## Density, maximum zone-centre phonon frequency without LO shift, formation energy and minimum direct gap computed for crystals of three elements

Listed below are density, maximum zone-centre phonon frequency without LO shift, formation energy and minimum direct gap for 14 crystals of three elements. None of the values is measured, since all come from PBEsol calculations in the unnamed plane-wave code.

```
crystal           density (g/cm³)  max. phonon at Γ, no LO shift (cm⁻¹)  formation energy (eV/atom)  minimum direct gap (eV)
Al5InAs6 (C222)               4.1                                 375.4                       -0.39                      1.4
InAgS2 (I-42d)                5.0                                 311.9                       -0.44                      0.3
NbCuS3 (R3c)                  4.7                                 439.1                       -0.62                      0.3
BaLiP (P-62m)                 3.9                                 288.6                       -0.90                      0.7
Zn2GeO3 (P6_3mc)              5.3                                 497.6                       -1.18                      1.0
MgZn4O5 (I-4m2)               5.2                                 601.8                       -1.70                      1.0
Si2Sb2O7 (Fd-3m)              5.9                                 721.3                       -1.91                      2.5
SiSn3O8 (C2/m)                6.5                                 775.1                       -1.93                      1.3
SnSiO4 (P-6m2)                2.6                                1171.5                       -2.01                      2.8
ZrSnO3 (R3m)                  5.9                                 580.9                       -2.53                      2.7
AlWO4 (C2/m)                  7.7                                 873.8                       -2.56                      1.1
Cs2SnF6 (Fm-3m)               4.3                                 539.7                       -2.77                      5.8
LuVO4 (I4_1/amd)              6.4                                 906.7                       -3.04                      2.9
Hf3TiO8 (P-4m2)               9.2                                 695.3                       -3.36                      2.3
```

Averaged over the 4 crystals that contain tin, the minimum direct gap is 3.1 eV. For the rest of the table the mean is 1.3 eV. The data show a tendency for the minimum direct gap and the formation energy to move in opposite directions. A crystal with a larger minimum direct gap mostly has a lower formation energy. A counterexample is found in Si2Sb2O7 and AlWO4. With 2.5 eV against 1.1 eV, Si2Sb2O7 has the larger minimum direct gap. With -1.91 eV/atom against -2.56 eV/atom, its formation energy is still higher than that of AlWO4.